### Log entry, crystals of space group R3 that contain oxygen: lattice parameter c, Debye temperature, minimum direct gap and maximum zone-centre phonon frequency without LO shift

The table below lists the lattice parameter c, Debye temperature, minimum direct gap and maximum zone-centre phonon frequency without LO shift of 12 crystals of space group R3 that contain oxygen, all calculated with LDA in VASP.

| crystal | c (Å) | elastic Debye temperature (K) | minimum direct gap (eV) | max. phonon at Γ, no LO shift (cm⁻¹) |
|---|---|---|---|---|
| SnPbBi2O6 | 14.668 | 179.99 | 2.243 | 562.03 |
| ScIn3O6 | 14.357 | 471.60 | 2.393 | 622.42 |
| ZnCdSn2O6 | 14.213 | 388.05 | 1.419 | 619.36 |
| ScGaIn2O6 | 14.030 | 508.43 | 2.744 | 635.90 |
| Li2NbBiO6 | 13.967 | 347.76 | 1.681 | 727.78 |
| AlIn3O6 | 13.928 | 512.25 | 2.024 | 646.31 |
| MgZnSn2O6 | 13.925 | 495.61 | 2.187 | 628.90 |
| MgZnGe2O6 | 13.664 | 615.15 | 3.318 | 701.00 |
| Li2TaSbO6 | 13.611 | 607.46 | 3.616 | 863.36 |
| Na2TaNbO6 | 13.550 | 521.12 | 2.715 | 938.09 |
| MgZnSi2O6 | 13.541 | 787.15 | 5.000 | 790.22 |
| Mg2SiGeO6 | 13.488 | 818.55 | 5.085 | 748.04 |

Crystals with a larger lattice parameter c tend to have a lower Debye temperature, though this is a tendency and not a strict rule. For ScIn3O6 and Li2NbBiO6 the rule breaks down. The lattice parameter c is 14.357 Å for ScIn3O6 and 13.967 Å for Li2NbBiO6, while the Debye temperature is 471.60 K for ScIn3O6 and 347.76 K for Li2NbBiO6, so the Debye temperature of ScIn3O6 is higher. Averaged over the 4 crystals that contain magnesium, the Debye temperature is 679.12 K, compared with 442.08 K for the remaining ones. The Debye temperature ranges from 179.99 K for SnPbBi2O6 up to 818.55 K for Mg2SiGeO6.